Calculated distance to the site's neighbours and maximum gap near the Fermi level for point defects in crystals that contain barium

We calculated the distance to the site's neighbours and maximum gap near the Fermi level of 14 point defects in crystals that contain barium with PBEsol. The runs were done in VASP 6.6.1. The table below collects the results.

| crystal | crystal structure | defect | mean distance to neighbours (Å) | max. gap near the Fermi level (eV) |
|---|---|---|---|---|
| Ba2PbO4 | I4/mmm | 25% Cl | 2.5922 | 0.45 |
| BaZrS3 | Pnma | 25% Bi | 2.6784 | 0.81 |
| Ba2TiPbO6 | Fm-3m | Rb-doped, cell of 30 atoms | 2.9699 | 1.46 |
| BaTiO3 | cubic perovskite | Nb-doped, cell of 40 atoms | 1.9969 | 1.79 |
| BaCa2S3 | P-3m1 | Br-doped, cell of 24 atoms | 3.0147 | 1.89 |
| BaSrO2 | C2/m | 11.1% La, −3.6% biaxial strain in the (11-20) plane | 2.4584 | 2.09 |
| Ba2MgB2O6 | R-3m | 12.5% Si | 1.6238 | 2.12 |
| Ba2ZrSnO6 | P4/mmm | 16.7% N | 2.0996 | 2.35 |
| BaBr2 | Pnma | Se-doped, cell of 24 atoms | 3.3928 | 2.75 |
| BaZr2PbO6 | Pmm2 | Al-doped, cell of 40 atoms | 1.8241 | 2.89 |
| BaSrTiSnO6 | F-43m | Mg-doped, cell of 40 atoms | 2.7693 | 2.90 |
| BaIF | P4/nmm | 12.5% O | 2.6337 | 3.68 |
| BaClF | P4/nmm | S-doped, cell of 24 atoms | 3.2485 | 3.84 |
| BaSrLi2F6 | P4/mmm | 12.5% Cd | 2.2553 | 4.59 |

The maximum gap near the Fermi level and the distance to the site's neighbours show no clear relation in this table. The maximum gap near the Fermi level spans from 0.45 eV for Ba2PbO4 with 25% Cl to 4.59 eV for BaSrLi2F6 with 12.5% Cd. We separate the 3 crystals that contain fluorine from the rest. Their mean maximum gap near the Fermi level is 4.04 eV, against 1.95 eV for the others. BaSrO2 with 11.1% La and Ba2MgB2O6 with 12.5% Si have nearly the same maximum gap near the Fermi level, at 2.09 eV and 2.12 eV. Their distances to the site's neighbours differ clearly, at 2.4584 Å and 1.6238 Å.